Results for crystals of space group I4_1/a that contain oxygen: lattice parameter c, heat capacity at 300 K, maximum zone-centre phonon frequency without LO shift and Debye temperature

Below are lattice parameter c, heat capacity at 300 K, maximum zone-centre phonon frequency without LO shift and Debye temperature of 12 crystals of space group I4_1/a that contain oxygen. All values come from PBEsol calculations run in VASP 6.6.1.

```
crystal,c (Å),isobaric heat capacity at 300 K (J/(K·mol of atoms)),"max. phonon at Γ, no LO shift (cm⁻¹)",elastic Debye temperature (K)
ZrGeO4,10.54,18.15,763.89,595.31
GeSnO4,10.71,18.48,765.90,440.46
InAsO4,11.13,18.65,777.03,426.12
BiVO4,11.57,19.72,806.49,377.74
MoPbO4,11.96,20.11,860.34,267.26
CaMoO4,11.31,19.19,873.09,413.44
ZrSiO4,10.46,16.72,875.01,716.59
SrMoO4,11.91,19.45,881.13,363.38
BaMoO4,12.61,19.70,885.96,294.13
RbTcO4,13.09,20.44,922.67,201.04
BiPO4,11.65,17.69,929.21,319.11
NaReO4,11.55,20.24,960.84,217.83
```

Crystals with a higher Debye temperature mostly have a lower maximum zone-centre phonon frequency without LO shift. The comparison between ZrSiO4 and InAsO4 breaks the pattern. The Debye temperature is 716.59 K for ZrSiO4 and 426.12 K for InAsO4, but the maximum zone-centre phonon frequency without LO shift of ZrSiO4, 875.01 cm⁻¹, is higher than the 777.03 cm⁻¹ found for InAsO4.